**Computed mean nearest-neighbour distance and density of states near the Fermi level of crystals of three elements**

I calculated the mean nearest-neighbour distance and density of states near the Fermi level of 8 crystals of three elements with PBE in VASP. The results are in the table.

\begin{tabular}{lrr}
\hline
crystal & mean nearest-neighbour distance (Å) & DOS within 0.2 eV of the Fermi level (states/eV per atom) \\
\hline
AlSb3As4 (Pmm2) & 2.6526 & 0.190 \\
PdPtGe (Pm) & 2.5387 & 0.239 \\
HfNbC2 (R-3m) & 2.2683 & 0.327 \\
GePb4C3 (Cm) & 2.1119 & 0.357 \\
Pt2GePb (Pmn2\_1) & 2.6558 & 0.382 \\
Zr3NbN4 (P4/mmm) & 2.2501 & 0.383 \\
Co3Pt2Mo5 (P4/mmm) & 2.6285 & 0.696 \\
MnCoNi2 (Pmmm) & 2.4793 & 0.920 \\
\hline
\end{tabular}

Sorting by mean nearest-neighbour distance does not sort the density of states near the Fermi level in any recognizable way. The mean nearest-neighbour distance ranges from 2.1119 Å for GePb4C3 to 2.6558 Å for Pt2GePb.